Crystals of space group C2: density of states near the Fermi level and lattice parameter c

Listed here are 6 crystals of space group C2 with their density of states near the Fermi level and lattice parameter c, all calculated at the PBE+D3(BJ) level using VASP.

| crystal | DOS within 0.2 eV of the Fermi level (states/eV per atom) | c (Å) |
|---|---|---|
| NiPSeS2 | 0.46 | 6.51 |
| NiRhCl6 | 0.62 | 5.91 |
| VAgP2Se6 | 0.47 | 6.81 |
| NiIrCl6 | 0.64 | 5.93 |
| NiRuCl6 | 0.54 | 5.96 |
| NiOsCl6 | 0.51 | 5.99 |

On the whole, the lattice parameter c is smaller where the density of states near the Fermi level is higher. Not every pair fits. VAgP2Se6 has a density of states near the Fermi level of 0.47 states/eV per atom and NiPSeS2 one of 0.46 states/eV per atom, yet the lattice parameter c of VAgP2Se6 (6.81 Å) is larger than that of NiPSeS2 (6.51 Å). At the top end, NiIrCl6 reaches a density of states near the Fermi level of 0.64 states/eV per atom, and at the bottom end NiPSeS2 has 0.46 states/eV per atom.